This table covers 9 crystals of three elements. For each crystal it gives volume per atom, formation energy and density. The values come from r2SCAN+D3(BJ)-ATM+SOC calculations run in the unnamed code.

| crystal | structure | volume per atom (Å³) | formation energy (eV/atom) | density (g/cm³) |
|---|---|---|---|---|
| Ti4CN2 | I-4m2 | 10.9 | −1.5061 | 5.03 |
| TaNb2N3 | R32 | 10.8 | −1.3805 | 10.51 |
| W3MoS8 | P-6m2 | 18.2 | −0.9951 | 6.88 |
| YAuGe | P6_3mc | 20.6 | −0.9678 | 9.63 |
| LiYGe | P6_3mc | 19.7 | −0.8372 | 4.72 |
| YMgGe | P6_3/mmc | 21.2 | −0.6187 | 4.84 |
| PtSn3S8 | P-3m1 | 22.1 | −0.5837 | 5.06 |
| MoSn3S8 | P-6m2 | 21.6 | −0.3887 | 4.55 |
| GaHgS2 | P-6m2 | 25.1 | −0.3347 | 5.54 |

For GaHgS2, the formation energy is −0.3347 eV/atom. No other crystal in the table reaches this value. At the other end, Ti4CN2 has the lowest formation energy, −1.5061 eV/atom. As a rule, the formation energy is higher in crystals whose volume per atom is larger. The tendency does not hold for every pair. For Ti4CN2, the volume per atom is larger than for TaNb2N3 (10.9 Å³ and 10.8 Å³), but the formation energy is lower (−1.5061 eV/atom and −1.3805 eV/atom). Of the crystals in the table, 4 contain sulfur. Their mean formation energy is −0.5756 eV/atom. For the rest the mean is −1.0621 eV/atom.